### Table of maximum atomic spin moment and gap between filled and empty levels for point defects in crystals that contain germanium

The values in the table are computed ones: the maximum atomic spin moment and gap between filled and empty levels of 15 point defects in crystals that contain germanium, from PBEsol runs in Quantum ESPRESSO.

```
crystal     crystal structure                                                                defect  max. spin moment of an atom (μB)  gap between filled and empty levels (eV)
MnGeO3                    R-3                                      O interstitial, cell of 41 atoms                              3.88                                     1.014
GeC3O8                     C2                                                               12.5% N                              0.44                                     0.543
Li2ZnGeO4                  Pc                                                               12.5% N                              0.54                                     0.452
Mg2TiGeO6                  R3                                            Au-doped, cell of 40 atoms                              0.42                                     0.419
Zr3GeO8                  Cmmm                            Zr vacancy (site 1 of 2), cell of 23 atoms                              0.81                                     0.323
Li4GeO4                  Cmcm                                            Sb-doped, cell of 36 atoms                              0.20                                     0.224
CrGeTe3                     –                                     Sb-doped, sheet, cell of 30 atoms                              2.86                                     0.133
Zr2TiGeO8                  Cm                                                               12.5% N                              0.53                                     0.065
Y2Ge2O7                  C2/m                                            Ca-doped, cell of 33 atoms                              0.19                                     0.017
ZnCdSiGeO6                 R3                                            Al-doped, cell of 40 atoms                              0.08                                     0.000
ZnGeN2                    R3m  Si-doped, −0.8% biaxial strain in the (0001) plane, cell of 28 atoms                              0.16                                     0.000
Cu2GeO4              I4_1/amd                                            Sb-doped, cell of 28 atoms                              0.53                                     0.000
Ba4GeBr4                P-43m                                                               12.5% S                              0.22                                     0.000
MgGeN2                   P3m1                                   Ge-on-Mg antisite, cell of 36 atoms                              0.00                                     0.000
SiGe5N8                 F-43m                                                               3.12% C                              0.23                                     0.000
```

If you compare two crystals from the table, the one with the larger maximum atomic spin moment usually also has the larger gap between filled and empty levels. An example that breaks the trend is Sb-doped Cu2GeO4, which has a larger maximum atomic spin moment than Sb-doped Li4GeO4 (0.53 μB and 0.20 μB) but a gap between filled and empty levels that is smaller (0.000 eV and 0.224 eV). Sorted from the largest maximum atomic spin moment to the smallest maximum atomic spin moment, the list starts with the O interstitial in MnGeO3 at 3.88 μB and ends with the Ge-on-Mg antisite in MgGeN2 at 0.00 μB. With nearly equal maximum atomic spin moment (0.54 μB and 0.53 μB), Li2ZnGeO4 with 12.5% N and Sb-doped Cu2GeO4 still end up with quite different values of the gap between filled and empty levels, 0.452 eV and 0.000 eV.